Calculated minimum direct gap and effective hole mass of crystals that contain antimony

This section reports the minimum direct gap and effective hole mass of 9 crystals that contain antimony. The values were calculated with VASP, using r2SCAN. The crystal structures used here had previously been relaxed with PBE. Mean atomic masses were derived from the formulas and are not outputs of the calculations.

| crystal | mean atomic mass (u) | minimum direct gap (eV) | hole mass (mₑ) |
|---|---|---|---|
| Ga6SbAsP4 (Cm) | 61.6 | 0.489 | 0.2 |
| Al3Sb2As (P3m1) | 66.6 | 0.736 | 0.2 |
| Al2SbAs (P3m1) | 62.7 | 0.688 | 0.3 |
| NbPb2SbO6 (Amm2) | 72.5 | 1.800 | 0.4 |
| BiSbSe3 (C2) | 113.5 | 1.252 | 0.6 |
| KNa2SbI6 (P4/m) | 96.8 | 0.552 | 0.6 |
| BiSbS3 (C2) | 85.4 | 1.843 | 1.0 |
| TaAg2SbO6 (R-3) | 61.4 | 2.146 | 2.0 |
| TaSbO5 (Pm) | 54.7 | 2.239 | 2.1 |

A broad positive relation between effective hole mass and minimum direct gap is observed: a larger effective hole mass mostly goes with a larger minimum direct gap. Compare KNa2SbI6 and Al3Sb2As: the effective hole mass is larger for KNa2SbI6 (0.6 mₑ against 0.2 mₑ), whereas the minimum direct gap of KNa2SbI6 is smaller (0.552 eV against 0.736 eV). This does not follow the tendency. Averaged over the 3 crystals that contain oxygen, the effective hole mass is 1.5 mₑ. For the remaining crystals the mean is 0.5 mₑ.